The table lists the effective electron mass and band gap of 7 crystals of three elements, which we calculate with revPBE in GPAW. Before these calculations, we relax the crystal structures with PBE. The formula alone fixes the mean atomic mass, so the calculations do not affect it.

| crystal | electron mass (mₑ) | band gap (eV) | mean atomic mass (u) |
|---|---|---|---|
| Si2CO6 (C222) | 0.55 | 6.12 | 18.2 |
| Si2GeO6 (C222) | 0.55 | 4.64 | 25.0 |
| CaLiAs (P-62m) | 0.30 | 1.32 | 40.6 |
| GaIn3O6 (R3) | 0.15 | 1.21 | 51.0 |
| Al2In3P5 (Imm2) | 0.12 | 1.27 | 55.3 |
| CaY2Se4 (spinel) | 0.52 | 2.25 | 76.3 |
| BiSbSe3 (Cc) | 0.25 | 0.74 | 113.5 |

The band gap ranges from 0.74 eV for BiSbSe3 to 6.12 eV for Si2CO6. Crystals with a larger effective electron mass mostly have a larger band gap as well. BiSbSe3 and Al2In3P5 run against this tendency: BiSbSe3 has the larger effective electron mass of the two (0.25 mₑ against 0.12 mₑ), yet its band gap, 0.74 eV, is smaller than that of Al2In3P5, 1.27 eV. Splitting the table, we find a mean band gap of 3.99 eV for the 3 crystals that contain oxygen and of 1.40 eV for all others.